**Point defects in crystals that contain oxygen compared by distance to the site's neighbours and change in volume per atom**

Take 11 point defects in crystals that contain oxygen. Their distance to the site's neighbours and change in volume per atom were worked out with revPBE in SIESTA, and that is what the table shows.

| crystal | crystal structure | defect | mean distance to neighbours (Å) | change in volume (%) |
|---|---|---|---|---|
| MgZn4O5 | R3m | 25% Ga | 2.0271 | 2.93 |
| Ba2LaAg3O7 | Pmmm | 7.14% N | 2.0380 | 0.19 |
| Mn3O4 | I4_1/amd | Cu-doped, cell of 28 atoms | 2.0688 | -2.12 |
| HfWO5 | Pm | 10% N | 2.1003 | 2.68 |
| TaNbO5 | Pm | Zr-doped, cell of 28 atoms | 2.1043 | 1.80 |
| IrO2 | P4_2/mnm | F-doped, cell of 24 atoms | 2.1104 | 1.28 |
| TiO2 | P4_2/mnm | F-doped, −1.2% biaxial strain in the (001) plane, cell of 24 atoms | 2.1451 | 0.82 |
| MgZnO2 | P4/mmm | Cu-doped, −1.5% biaxial strain in the (001) plane, cell of 32 atoms | 2.1531 | 0.53 |
| ScSbO4 | I-4 | 6.25% F | 2.2426 | -0.13 |
| BaZr2PbO6 | Pmm2 | 8.33% F | 2.2565 | 0.65 |
| ZrTiPb2O6 | P4mm | 8.33% Cl | 2.5779 | 11.91 |

In this table the distance to the site's neighbours and the change in volume per atom don't show any clear relation to each other. ZrTiPb2O6 with 8.33% Cl comes out with the largest distance to the site's neighbours in the table, 2.5779 Å, while MgZn4O5 with 25% Ga has the smallest, 2.0271 Å.